## Computed Young's modulus, lattice parameter a and transverse speed of sound for a set of crystals of space group P312 that contain nitrogen

Listed below are the Young's modulus, lattice parameter a and transverse speed of sound of 7 crystals of space group P312 that contain nitrogen, each computed at the PBEsol level with the unnamed code.

| crystal | Young's modulus (GPa) | a (Å) | transverse speed of sound (km/s) |
|---|---|---|---|
| Ta6C2N | 389.16 | 5.33 | 3.138 |
| ZrHfMo4N6 | 530.32 | 5.02 | 4.681 |
| ZrMoN2 | 425.99 | 5.10 | 4.517 |
| HfMoN2 | 476.36 | 5.07 | 4.033 |
| VMoN2 | 571.54 | 4.81 | 5.381 |
| Ta6CN2 | 408.76 | 5.29 | 3.199 |
| TiMoN2 | 548.94 | 4.90 | 5.486 |

Sorting the crystals by Young's modulus gave exactly the reverse of the order by lattice parameter a, without exception. In the series TiMoN2 4.90 Å, ZrMoN2 5.10 Å, HfMoN2 5.07 Å, where only one element changed down a group, the lattice parameter a did not change monotonically. The largest lattice parameter a in the set belonged to Ta6C2N, at 5.33 Å, while VMoN2 had the smallest lattice parameter a, at 4.81 Å.